Using VASP 6.6.1 and PBE+U, we obtained the band gap on the k-point mesh, lattice parameter a, maximum atomic spin moment and formation energy of 10 crystals of space group P4_322 that contain oxygen, listed in the table that follows. A gap below 0.1 eV counts as zero.

```
crystal   gap on the k-point mesh (eV)  a (Å)  max. spin moment of an atom (μB)  formation energy (eV/atom)
TaFeAgO4                           1.9   6.58                              3.74                       −2.13
LiCrSbO4                           0.8   6.49                              3.71                       −1.99
TaMnAgO4                           1.6   6.49                              4.62                       −2.25
NaNbNiO4                           3.0   6.34                              1.82                       −2.26
NbFeCuO4                           0.8   6.33                              3.72                       −2.04
ZnCoSbO4                           0.0   6.30                              2.66                       −1.56
LiNbMnO4                           2.8   6.27                              4.56                       −2.67
NaTaNiO4                           4.1   6.24                              1.80                       −2.46
LiNbVO4                            1.8   6.15                              2.62                       −2.69
LiTaCoO4                           3.0   6.15                              2.70                       −2.61
```

As a rule, though not a strict one, the lattice parameter a increases along with the formation energy. ZnCoSbO4 and TaMnAgO4 run against this pattern. ZnCoSbO4 has the higher formation energy (−1.56 eV/atom vs. −2.25 eV/atom), and still its lattice parameter a, 6.30 Å, is smaller than the 6.49 Å found for TaMnAgO4.

These results say nothing about whether every crystal here can be made. Some are known only from calculations.